Crystals of three elements: computed elastic constant C11, elastic constant C13, Young's modulus and maximum zone-centre phonon frequency without LO shift

The table below lists the elastic constant C11, elastic constant C13, Young's modulus and maximum zone-centre phonon frequency without LO shift of 16 crystals of three elements, calculated with SevenNet-0 in SevenNet.

```json
[
  {"crystal": "Eu2TeSe", "structure": "R-3m", "C11 (GPa)": 58, "C13 (GPa)": 27, "Young's modulus (GPa)": 51.5, "max. phonon at Γ, no LO shift (cm⁻¹)": 122.4},
  {"crystal": "CdCu3S4", "structure": "P3m1", "C11 (GPa)": 93, "C13 (GPa)": 59, "Young's modulus (GPa)": 37.4, "max. phonon at Γ, no LO shift (cm⁻¹)": 293.7},
  {"crystal": "LiTlF4", "structure": "R-3m", "C11 (GPa)": 99, "C13 (GPa)": 38, "Young's modulus (GPa)": 38.4, "max. phonon at Γ, no LO shift (cm⁻¹)": 436.8},
  {"crystal": "In7Ni4Sb", "structure": "R3m", "C11 (GPa)": 102, "C13 (GPa)": 65, "Young's modulus (GPa)": 54.8, "max. phonon at Γ, no LO shift (cm⁻¹)": 170.6},
  {"crystal": "MnAl4Cu", "structure": "I422", "C11 (GPa)": 108, "C13 (GPa)": 66, "Young's modulus (GPa)": 58.5, "max. phonon at Γ, no LO shift (cm⁻¹)": 313.9},
  {"crystal": "Mn2FePd9", "structure": "P4/mmm", "C11 (GPa)": 132, "C13 (GPa)": 94, "Young's modulus (GPa)": 97.2, "max. phonon at Γ, no LO shift (cm⁻¹)": 168.6},
  {"crystal": "Mn3Al3Co2", "structure": "P-6m2", "C11 (GPa)": 155, "C13 (GPa)": 54, "Young's modulus (GPa)": 102.0, "max. phonon at Γ, no LO shift (cm⁻¹)": 352.3},
  {"crystal": "B6Sb5As", "structure": "P3m1", "C11 (GPa)": 187, "C13 (GPa)": 79, "Young's modulus (GPa)": 117.5, "max. phonon at Γ, no LO shift (cm⁻¹)": 585.3},
  {"crystal": "NaMgPt4", "structure": "P-6", "C11 (GPa)": 190, "C13 (GPa)": 101, "Young's modulus (GPa)": 85.4, "max. phonon at Γ, no LO shift (cm⁻¹)": 263.4},
  {"crystal": "AlCo3Cu4", "structure": "P3m1", "C11 (GPa)": 221, "C13 (GPa)": 100, "Young's modulus (GPa)": 113.7, "max. phonon at Γ, no LO shift (cm⁻¹)": 362.9},
  {"crystal": "MnFe3Ni12", "structure": "P4/mmm", "C11 (GPa)": 225, "C13 (GPa)": 152, "Young's modulus (GPa)": 154.0, "max. phonon at Γ, no LO shift (cm⁻¹)": 291.9},
  {"crystal": "YGaN2", "structure": "R-3m", "C11 (GPa)": 250, "C13 (GPa)": 116, "Young's modulus (GPa)": 89.9, "max. phonon at Γ, no LO shift (cm⁻¹)": 551.5},
  {"crystal": "Fe2Co5Ni3", "structure": "P3m1", "C11 (GPa)": 273, "C13 (GPa)": 94, "Young's modulus (GPa)": 176.9, "max. phonon at Γ, no LO shift (cm⁻¹)": 343.8},
  {"crystal": "Hf2GeN4", "structure": "R3m", "C11 (GPa)": 295, "C13 (GPa)": 142, "Young's modulus (GPa)": 111.5, "max. phonon at Γ, no LO shift (cm⁻¹)": 775.4},
  {"crystal": "Si7PbC8", "structure": "P3m1", "C11 (GPa)": 320, "C13 (GPa)": 88, "Young's modulus (GPa)": 257.2, "max. phonon at Γ, no LO shift (cm⁻¹)": 843.7},
  {"crystal": "Sc2AlN3", "structure": "P-3m1", "C11 (GPa)": 392, "C13 (GPa)": 149, "Young's modulus (GPa)": 276.7, "max. phonon at Γ, no LO shift (cm⁻¹)": 746.7}
]
```

Where a crystal has a higher Young's modulus than another, its elastic constant C11 is in most cases higher as well. A counterexample is given by B6Sb5As and YGaN2. Although B6Sb5As has the higher Young's modulus (117.5 GPa against 89.9 GPa), a lower elastic constant C11 is obtained for it (187 GPa against 250 GPa).

This is also observed for MnFe3Ni12 and Hf2GeN4. Here, MnFe3Ni12 is found to have the higher Young's modulus of the two (154.0 GPa, against 111.5 GPa for Hf2GeN4), but an elastic constant C11 of 225 GPa, which is lower than the 295 GPa of Hf2GeN4. The lowest Young's modulus is obtained for CdCu3S4 (37.4 GPa) and the highest Young's modulus for Sc2AlN3 (276.7 GPa).